## Crystals of space group P-3m1: net spin moments per atom

For 10 crystals of space group P-3m1, the net spin moments per atom were calculated with r2SCAN, using VASP, and are listed in the table. Before these calculations, all structures were relaxed with PBE+U. The mean atomic mass in the table follows from the chemical formula alone.

```
crystal,net moment per atom (μB),mean atomic mass (u)
Li6TiCr2F18,0.148,19.8
RbFeMo2O8,0.417,38.4
BaV2Be2O8,0.000,29.6
BaV2Ge2O8,0.308,39.4
V2Ag4O7,0.000,49.6
Cr2FeBiO8,0.435,41.4
V2In4O7,0.000,51.8
KBa2V3O9,0.000,40.7
Ti2VTl6F18,0.037,63.5
KFeMo2O8,0.417,34.6
```

In this table, the mean atomic mass and the net spin moment per atom show no clear relation to each other. On average, the net spin moment per atom is 0.423 μB for the 3 crystals that contain iron, and 0.070 μB for the rest.